# Crystals of three elements: calculated elastic constant C13 and band gap

This table summarises the elastic constant C13 and band gap of 11 crystals of three elements. Each value comes from a PBE+D3(BJ) calculation run in the unnamed plane-wave code.

\begin{tabular}{lrrr}
\hline
crystal & structure & C13 (GPa) & band gap (eV) \\
\hline
V2Se3S & P-3m1 & 18 & 0.0 \\
ScNbTe4 & P-6m2 & 17 & 0.0 \\
Bi2TeSe & P3m1 & 30 & 0.0 \\
Pt2SnS6 & P-3m1 & 25 & 0.3 \\
Hf2SnSe6 & P-3m1 & 10 & 0.3 \\
CeSO & P3m1 & 37 & 0.4 \\
ZnSnSe2 & R3m & 12 & 0.5 \\
SiPbS4 & P-4m2 & 15 & 0.5 \\
In2SeS & P-3m1 & 13 & 0.6 \\
CaPb3I8 & P-3m1 & 9 & 2.6 \\
Ca2BrCl3 & P3m1 & 8 & 5.0 \\
\hline
\end{tabular}

As a rule, though not in every case, the band gap is smaller where the elastic constant C13 is higher. Compare CeSO with ScNbTe4: the former has the higher elastic constant C13, at 37 GPa against 17 GPa, but its band gap of 0.4 eV is larger than the 0.0 eV of ScNbTe4. The highest elastic constant C13 in the table belongs to CeSO, at 37 GPa, and the lowest to Ca2BrCl3, at 8 GPa.